**The basal-plane phonon-limited resistivity at 300 K and formation energy of crystals that contain nitrogen**

For 19 crystals that contain nitrogen, the table gives the basal-plane phonon-limited resistivity at 300 K and formation energy. The values come from calculations with r2SCAN, carried out in the unnamed code.

| crystal | structure | basal-plane phonon-limited resistivity at 300 K (μΩ cm) | formation energy (eV/atom) |
|---|---|---|---|
| Mg2InN | R-3m | 21.4 | -0.5649 |
| TaW2CN2 | P-6m2 | 17.7 | -0.6377 |
| V2InN | P6_3/mmc | 41.4 | -0.6977 |
| V2W3N5 | P-6m2 | 22.2 | -0.6991 |
| Nb2W2CN3 | P3m1 | 13.8 | -0.7109 |
| Nb2Mo2CN3 | P3m1 | 15.5 | -0.7279 |
| TaVN | P3m1 | 19.8 | -0.9376 |
| Ta2NbCN2 | P3m1 | 15.2 | -1.0117 |
| Nb2N | P-31m | 36.9 | -1.0568 |
| TiTa3N2 | P3m1 | 27.8 | -1.0889 |
| Ti3TaAl2N2 | P3m1 | 19.4 | -1.1743 |
| TiNbN | P3m1 | 39.6 | -1.2451 |
| TaNbVN3 | P-6 | 20.0 | -1.2455 |
| TiNbCN | R3m | 19.7 | -1.2514 |
| TiTaN | P3m1 | 23.6 | -1.2657 |
| Hf2CN | R-3m | 10.7 | -1.5858 |
| ZrHf2TaN4 | P3m1 | 112.5 | -1.6991 |
| ZrTiN2 | P-6m2 | 31.0 | -1.7994 |
| Zr2TiN3 | P-3m1 | 22.5 | -1.9031 |

Sorting the crystals by basal-plane phonon-limited resistivity at 300 K leaves their formation energies without a recognizable pattern. For the 3 crystals that contain zirconium, the mean basal-plane phonon-limited resistivity at 300 K is 55.3 μΩ cm. It is 22.8 μΩ cm for all other crystals. At 112.5 μΩ cm, the basal-plane phonon-limited resistivity at 300 K of ZrHf2TaN4 is the highest in the table. At the other end stands Hf2CN, with 10.7 μΩ cm.